Computed values of maximum gap near the Fermi level and defect formation energy for tin vacancies

This table holds calculated maximum gap near the Fermi level and defect formation energy for 9 tin vacancies. I ran the calculations in VASP at the r2SCAN level.

| crystal | crystal structure | defect | max. gap near the Fermi level (eV) | defect formation energy (eV) |
|---|---|---|---|---|
| GeSnSeS | R3m | Sn vacancy, cell of 27 atoms | 0.5 | 0.64 |
| Cd3Cu2Sn3O8 | C2 | Sn vacancy (site 1 of 2), cell of 31 atoms | 0.5 | 0.86 |
| Sn3Pb3Se5S | P3m1 | Sn vacancy (site 2 of 3), cell of 35 atoms | 0.4 | 0.86 |
| SrSnS3 | Pnma | Sn vacancy, cell of 39 atoms | 0.7 | 3.72 |
| Si3SnC4 | P-43m | Sn vacancy, cell of 63 atoms | 1.0 | 5.05 |
| Al2SnPbO6 | R3 | Sn vacancy, cell of 39 atoms | 1.0 | 5.10 |
| Cd2GeSnO6 | R3 | Sn vacancy, cell of 39 atoms | 1.4 | 10.40 |
| CdSnO3 | R32 | Sn vacancy, cell of 29 atoms | 0.7 | 11.09 |
| Ba3Sn2PbO9 | P-3m1 | Sn vacancy, cell of 29 atoms | 1.3 | 12.25 |

In most pairs of crystals, the one with the higher defect formation energy also has the larger maximum gap near the Fermi level. I note the Sn vacancy in CdSnO3 and the Sn vacancy in Si3SnC4 as one departure from the rule. The defect formation energy of the Sn vacancy in CdSnO3 (11.09 eV) is higher than that of the Sn vacancy in Si3SnC4 (5.05 eV), and still its maximum gap near the Fermi level, 0.7 eV, is smaller than 1.0 eV.